Below you find the minimum direct gap and Debye temperature for 12 crystals of two elements. The numbers are calculated values. We used vdW-DF-cx in SIESTA. Mean atomic mass comes straight from the chemical formula, not from the calculations.

| crystal | structure | minimum direct gap (eV) | mean atomic mass (u) | elastic Debye temperature (K) |
|---|---|---|---|---|
| PbS | rock salt | 0.43 | 120 | 229.04 |
| GeTe | R3m | 0.69 | 100 | 273.42 |
| ZnO | zinc blende | 0.81 | 41 | 405.03 |
| PbTe | rock salt | 0.82 | 167 | 187.80 |
| ZnO | wurtzite | 0.92 | 41 | 367.53 |
| CdS | P6_3mc | 1.23 | 72 | 207.30 |
| GaN | wurtzite | 1.81 | 42 | 614.15 |
| Mg2Si | antifluorite | 1.95 | 26 | 572.56 |
| MgSe | wurtzite | 2.69 | 52 | 236.28 |
| MgS | P6_3mc | 3.43 | 28 | 349.11 |
| SiC | wurtzite | 3.88 | 20 | 1150.96 |
| NaF | rock salt | 6.25 | 21 | 466.82 |

The mean atomic mass and the Debye temperature mostly move in opposite directions here. Where the mean atomic mass is higher, the Debye temperature is usually lower. The tendency does not always hold. For GaN the mean atomic mass is 42 u, for MgS it is 28 u. The Debye temperature of GaN is 614.15 K, which is higher than the 349.11 K of MgS.